All values in the table were calculated with PBE in SIESTA and give the density of states near the Fermi level, mean nearest-neighbour distance and density of 8 crystals of four elements.

| crystal | structure | DOS within 0.2 eV of the Fermi level (states/eV per atom) | mean nearest-neighbour distance (Å) | density (g/cm³) |
|---|---|---|---|---|
| Ca2TiReO6 | Fm-3m | 0.418 | 2.12 | 5.67 |
| ZnPbAsP | R3m | 0.184 | 2.54 | 5.85 |
| La2AuSi3Ge3 | Amm2 | 0.312 | 2.62 | 6.45 |
| TiTaAl3Co | Amm2 | 0.734 | 2.70 | 6.75 |
| Ni2PdPtSi2 | P3m1 | 0.449 | 2.35 | 9.77 |
| In2Au3SnBi3 | P3m1 | 0.440 | 2.95 | 10.41 |
| Hf2RuWN4 | Pmmm | 0.561 | 2.22 | 13.08 |
| AgIrWMo | Pmm2 | 0.709 | 2.78 | 15.38 |

The density ranges from 5.67 g/cm³ for Ca2TiReO6 to 15.38 g/cm³ for AgIrWMo. Crystals with a higher density tend to have a higher density of states near the Fermi level. Compared with TiTaAl3Co, In2Au3SnBi3 has the higher density (10.41 g/cm³ against 6.75 g/cm³), yet its density of states near the Fermi level is lower, at 0.440 states/eV per atom against 0.734 states/eV per atom.

Volumes from PBE are typically slightly larger than measured ones, which makes the densities slightly too low.